**Calculated mean nearest-neighbour distance, density of states near the Fermi level and formation energy for crystals that contain palladium**

We use VASP 6.6.1 with PBE to calculate the mean nearest-neighbour distance, density of states near the Fermi level and formation energy of 10 crystals that contain palladium. The table shows the results.

```
crystal             mean nearest-neighbour distance (Å)  DOS within 0.2 eV of the Fermi level (states/eV per atom)  formation energy (eV/atom)
La2Pd3IrSn4 (P4mm)                                 2.82                                                        0.6                     -0.7651
ZrInAuPd (P4mm)                                    2.90                                                        0.5                     -0.5087
PdSi (CsCl type)                                   2.65                                                        0.4                     -0.2631
Pd2BC2 (I4/mmm)                                    1.74                                                        0.4                      0.7643
Ca2Pd3Ge (R-3m)                                    2.77                                                        0.3                     -0.7772
CoPd3Si2Ge2 (Pm)                                   2.40                                                        0.3                     -0.4489
SrPd (Cmcm)                                        3.01                                                        0.3                     -0.5922
NiPdRuSi6 (P3m1)                                   2.40                                                        0.3                     -0.2915
PdSi (P4/nmm)                                      2.47                                                        0.3                     -0.4919
PdPtGe (Pm)                                        2.54                                                        0.2                     -0.4413
```

Crystals with a higher formation energy tend to have a smaller mean nearest-neighbour distance. The trend breaks for PdSi (CsCl type) and CoPd3Si2Ge2. Although the formation energy of PdSi (CsCl type) is higher (-0.2631 eV/atom, compared with -0.4489 eV/atom for CoPd3Si2Ge2), the mean nearest-neighbour distance of PdSi (CsCl type) is larger (2.65 Å, compared with 2.40 Å).

ZrInAuPd and Ca2Pd3Ge also break the trend. The formation energy of ZrInAuPd is higher (-0.5087 eV/atom versus -0.7772 eV/atom), yet ZrInAuPd has a larger mean nearest-neighbour distance, 2.90 Å against 2.77 Å. The highest formation energy we find is that of Pd2BC2, 0.7643 eV/atom, and the lowest formation energy is that of Ca2Pd3Ge, -0.7772 eV/atom.